For 8 point defects in crystals that contain germanium I computed the distance to the site's neighbours, change in volume per atom and density of states near the Fermi level with PBEsol. The calculations were carried out in VASP 6.6.1, and the table summarizes the results.

```
crystal	crystal structure	defect	mean distance to neighbours (Å)	change in volume (%)	DOS within 0.4 eV of the Fermi level (states/eV per atom)
Ni4Si3Ge	R3	25% Pd	2.665	6.5	0.397
SiGeSn2	P3m1	25% Bi	2.936	4.0	0.361
Si3Ge2C	I-4m2	P-doped, cell of 30 atoms	2.423	3.5	0.157
Ti2GeC	P6_3/mmc	25% Al	2.958	1.1	0.393
Si3Ge4Sn3C2	Pmm2	25% As	2.534	0.9	0.275
TiGe2	Fddd	25% Ta	2.779	0.4	0.322
Si3Ge3Sn2	R3m	16.7% Ga	2.585	-0.3	0.137
Si4GeC3	Amm2	P-doped, cell of 32 atoms	2.175	-1.2	0.134
```

As a rule, though not without exception, a crystal with a higher density of states near the Fermi level also has a larger distance to the site's neighbours here. An exception is Ni4Si3Ge with 25% Pd: its density of states near the Fermi level of 0.397 states/eV per atom is higher than that of SiGeSn2 with 25% Bi (0.361 states/eV per atom), but its distance to the site's neighbours is smaller, 2.665 Å compared with 2.936 Å. Of the crystals in the table, Ti2GeC with 25% Al has the largest distance to the site's neighbours, 2.958 Å, and P-doped Si4GeC3 has the smallest, 2.175 Å.